The mean nearest-neighbour distance and surface energy shown here were calculated for 6 films with (110) faces with LAMMPS 22 Jul 2025 at the rigid-ion Morse level.

```
crystal        crystal structure    film  mean nearest-neighbour distance (Å)  surface energy (J/m²)
GeSnO4(110)               I4_1md   7.0 Å                                1.818                   1.96
MgO(110)               rock salt  13.4 Å                                2.082                   2.02
Mg3Zn2O5(110)             I4/mmm   8.6 Å                                2.088                   1.06
MnO(110)               rock salt   4.7 Å                                2.176                   1.76
SrO(110)               rock salt   3.6 Å                                2.459                   1.04
BaSrO2(110)               P4/mmm  10.9 Å                                2.616                   0.53
```

- For most crystals, the higher the surface energy, the smaller the mean nearest-neighbour distance.
- Compare MgO(110) and GeSnO4(110). With 2.02 J/m², the surface energy of MgO(110) is higher than the 1.96 J/m² of GeSnO4(110), yet its mean nearest-neighbour distance, 2.082 Å, is larger than 1.818 Å.
- No crystal in the table exceeds the surface energy of MgO(110), 2.02 J/m², and none falls below that of BaSrO2(110), 0.53 J/m².